# Values of outward shift of the neighbours and gap between filled and empty levels in point defects in crystals that contain chlorine

Below you will find 12 point defects in crystals that contain chlorine, each with its outward shift of the neighbours and gap between filled and empty levels as calculated in Quantum ESPRESSO 7.5 with PBEsol.

| crystal | crystal structure | defect | mean outward shift of neighbours (Å) | gap between filled and empty levels (eV) |
|---|---|---|---|---|
| CsSr2AsCl2 | P-6m2 | Sr-on-Cs antisite, cell of 24 atoms | -0.360 | 0.000 |
| Na6S2ClO8F | Fm-3m | S vacancy, cell of 35 atoms | -0.220 | 2.161 |
| Cs2SbCl6 | I4_1/amd | Cl vacancy (site 3 of 4), cell of 35 atoms | -0.189 | 0.000 |
| CaCl2 | fluorite | Cl vacancy, cell of 23 atoms | -0.009 | 0.469 |
| BaCl2 | Pnma | Cl vacancy (3-fold site), cell of 23 atoms | 0.024 | 0.487 |
| PbCl2 | fluorite | Cl vacancy, cell of 23 atoms | 0.042 | 0.000 |
| Li3ClO | Pm-3m | O vacancy, cell of 39 atoms | 0.068 | 1.615 |
| Na3ClO | Pm-3m | O vacancy, cell of 34 atoms | 0.069 | 1.163 |
| RbNiCl3 | P6_3/mmc | Cl vacancy, cell of 29 atoms | 0.093 | 0.256 |
| CsKHCl | P4mm | Cs vacancy, cell of 31 atoms | 0.208 | 0.000 |
| NaAgBrCl | R3m | Br-on-Ag antisite, cell of 28 atoms | 0.222 | 1.391 |
| NaMnCl3 | R-3 | Cl vacancy, cell of 29 atoms | 0.298 | 0.000 |

I could not find any clear connection between the outward shift of the neighbours and the gap between filled and empty levels in these crystals.